Calculations with optB88-vdW in CP2K were carried out for 6 crystals of the CsCl type. The table gives the resulting lattice parameter a, maximum zone-centre phonon frequency without LO shift and formation energy. The mean atomic mass is not a product of the calculations. It is fixed by the chemical formula.

```
crystal  a (Å)  max. phonon at Γ, no LO shift (cm⁻¹)  mean atomic mass (u)  formation energy (eV/atom)
AlRu     3.004                                 298.6                 64.03                       -0.63
NbMo     3.237                                 245.4                 94.43                       -0.13
TiRu     3.077                                 212.6                 74.47                       -0.78
GaRu     3.039                                 205.2                 85.40                       -0.21
RuSi     2.951                                 196.3                 64.58                       -0.41
TaRu     3.168                                 128.2                141.01                       -0.30
```

The highest formation energy in the table belongs to NbMo, at -0.13 eV/atom. The lowest belongs to TiRu, at -0.78 eV/atom. In most cases, a crystal with a higher mean atomic mass also has a higher formation energy. Comparing TiRu with AlRu gives a counterexample. The mean atomic mass is higher for TiRu (74.47 u against 64.03 u), while the formation energy is lower (-0.78 eV/atom against -0.63 eV/atom).